Maximum zone-centre phonon frequency without LO shift and mean nearest-neighbour distance of crystals of the CsCl type

Calculated with PET-OMat-S in UPET: maximum zone-centre phonon frequency without LO shift and mean nearest-neighbour distance for 7 crystals of the CsCl type. The mean atomic mass column comes from the formula, not from the calculations.

| crystal | max. phonon at Γ, no LO shift (cm⁻¹) | mean atomic mass (u) | mean nearest-neighbour distance (Å) |
|---|---|---|---|
| BeCo | 522 | 34.0 | 2.24 |
| NiSi | 223 | 43.4 | 2.44 |
| MnZn | 225 | 60.2 | 2.61 |
| CoCu | 266 | 61.2 | 2.45 |
| YCu | 141 | 76.2 | 3.01 |
| CuAg | 183 | 85.7 | 2.68 |
| GdCd | 104 | 134.8 | 3.28 |

A higher mean atomic mass generally goes with a larger mean nearest-neighbour distance here, though not in every case. Compare CoCu and MnZn. CoCu has a higher mean atomic mass (61.2 u vs 60.2 u), but its mean nearest-neighbour distance is smaller: 2.45 Å vs 2.61 Å. GdCd has the largest mean nearest-neighbour distance at 3.28 Å. BeCo has the smallest mean nearest-neighbour distance at 2.24 Å.